Crystals that contain rhodium: formation energy, volume per atom and density

For 16 crystals that contain rhodium, the formation energy, volume per atom and density were calculated with r2SCAN, using GPAW. The results are collected in the table that follows. Mean atomic masses follow from the chemical formulas and are therefore not computed quantities.

```
crystal,structure,formation energy (eV/atom),volume per atom (Å³),mean atomic mass (u),density (g/cm³)
Al6Cu2Rh,P2/m,-0.29,16.340,43.5,4.425
Al4CuRh,P4/mmm,-0.39,16.557,45.7,4.586
Al4NiCu2Rh,Pmm2,-0.57,12.819,49.6,6.422
Al4NiRhRu2,Pmm2,-0.86,12.994,59.0,7.534
TiAlRhRu,P4mm,-0.99,14.012,69.7,8.261
ScRh3B,Pm-3m,-0.80,13.803,72.9,8.770
Ga3Rh,Cu3Au type,-0.16,14.802,78.0,8.753
LaRh3B2,P6/mmm,-0.70,13.768,78.2,9.432
GaRh,CsCl type,-0.76,13.628,86.3,10.517
RhGe,zinc blende,-0.08,20.220,87.8,7.208
RhGe,Pnma,-0.57,15.183,87.8,9.599
Nb6CoRh,Pm-3,-0.16,16.639,89.9,8.973
Nb3Rh,Pm-3n,-0.32,17.086,95.4,9.272
CuRh2Sn,Heusler,-0.37,14.735,97.0,10.933
Rh3Ru,Cu3Au type,0.04,13.836,102.5,12.295
In3Rh,Cu3Au type,-0.03,19.752,111.8,9.402
```

A higher formation energy usually goes along with a larger volume per atom, although the pattern is not strict. The tendency does not hold everywhere. For Rh3Ru, the formation energy is 0.04 eV/atom, above the -0.39 eV/atom of Al4CuRh, but the volume per atom of Rh3Ru, 13.836 Å³, is smaller than that of Al4CuRh, 16.557 Å³. One more counterexample is found in Al4NiCu2Rh and TiAlRhRu. Even though Al4NiCu2Rh has the higher formation energy of the two (-0.57 eV/atom versus -0.99 eV/atom), the volume per atom of Al4NiCu2Rh is smaller, at 12.819 Å³ compared with 14.012 Å³. The highest formation energy in the table belongs to Rh3Ru (0.04 eV/atom), the lowest to TiAlRhRu (-0.99 eV/atom).